**Data on defect formation energy and density of states near the Fermi level for point defects in crystals that contain tungsten**

Using VASP at the PBE level, we calculated the defect formation energy and density of states near the Fermi level of 11 point defects in crystals that contain tungsten. The table summarizes the results.

| crystal | crystal structure | defect | defect formation energy (eV) | DOS within 0.4 eV of the Fermi level (states/eV per atom) |
|---|---|---|---|---|
| Ru6WMo | P-6m2 | Ru vacancy (site 2 of 2), cell of 23 atoms | 2.7 | 1.01 |
| TiWC2 | R-3m | W-on-Ti antisite, cell of 28 atoms | 2.6 | 0.36 |
| WSiC2 | P6_3mc | Si-on-C antisite (next to 3 Si and 1 W), cell of 32 atoms | 2.4 | 0.43 |
| WAs2 | C2/m | As vacancy (8-fold site), cell of 35 atoms | 1.9 | 0.47 |
| TaWMoN3 | P3m1 | N vacancy (next to 3 Ta and 3 W), cell of 23 atoms | 1.8 | 0.44 |
| WMoN2 | Imm2 | W-on-Mo antisite, cell of 32 atoms | 0.5 | 0.55 |
| TiCuW | P3m1 | W-on-Ti antisite, cell of 27 atoms | 0.0 | 1.01 |
| TaW2Mo2N5 | P-6m2 | Mo vacancy, cell of 39 atoms | -0.7 | 0.44 |
| WN | wurtzite | O interstitial, cell of 37 atoms | -1.0 | 0.55 |
| WSiGe2O8 | Immm | Si-on-Ge antisite, cell of 24 atoms | -2.4 | 0.23 |
| W4MoN5 | P-6m2 | W vacancy (site 1 of 2), cell of 39 atoms | -2.7 | 0.40 |

Across these crystals, the density of states near the Fermi level does not follow the defect formation energy in any evident way. All defects are neutral, and their energies refer to atoms exchanged with the pure elements.